The following table gives calculated minimum optical phonon frequency, longitudinal speed of sound and elastic constant C44 for 10 crystals that contain bismuth. The calculations used SevenNet-0+D3(BJ) and were carried out in SevenNet 0.13.0.

```
crystal    structure  min. optical phonon at Γ (cm⁻¹)  longitudinal speed of sound (km/s)  C44 (GPa)
InCdBiTe         R3m                            28.80                                2.81       7.78
In2BiAs        P-4m2                            40.35                                2.89       9.85
LiBiO3           R-3                            86.72                                3.84      13.99
Al4BiSb3       P-4m2                            45.23                                3.97      19.64
Ga2InBiO6      P-3m1                            62.01                                5.61      79.18
NaHf2BiO6     P4/mmm                          -161.90                                5.62      51.41
NaSn2BiO6     P4/mmm                          -145.09                                6.05      63.69
LiSn2BiO6     P4/mmm                          -253.00                                6.14      60.76
LiTi2BiO6     P4/mmm                          -262.51                                6.89      47.96
NaTi2BiO6      Fm-3m                          -241.84                                6.97      71.45
```

The highest elastic constant C44 in the table belongs to Ga2InBiO6, and the lowest elastic constant C44 belongs to InCdBiTe. Sorting by longitudinal speed of sound and by elastic constant C44 gives broadly similar orders, since crystals with a higher longitudinal speed of sound tend to have a higher elastic constant C44. LiTi2BiO6 and Ga2InBiO6 go against this tendency. The longitudinal speed of sound of LiTi2BiO6 (6.89 km/s) is higher than that of Ga2InBiO6 (5.61 km/s), yet its elastic constant C44 (47.96 GPa) is lower than the elastic constant C44 of Ga2InBiO6 (79.18 GPa). Splitting the table by whether the crystals contain oxygen gives a mean elastic constant C44 of 55.49 GPa for those 7 crystals and 12.42 GPa for the rest. Check the table for negative phonon frequencies before using a structure. A negative value stands for an imaginary frequency, and so the structure is not stable in this form. The calculations cover structures regardless of whether they can be made. Some of these crystals exist only on paper.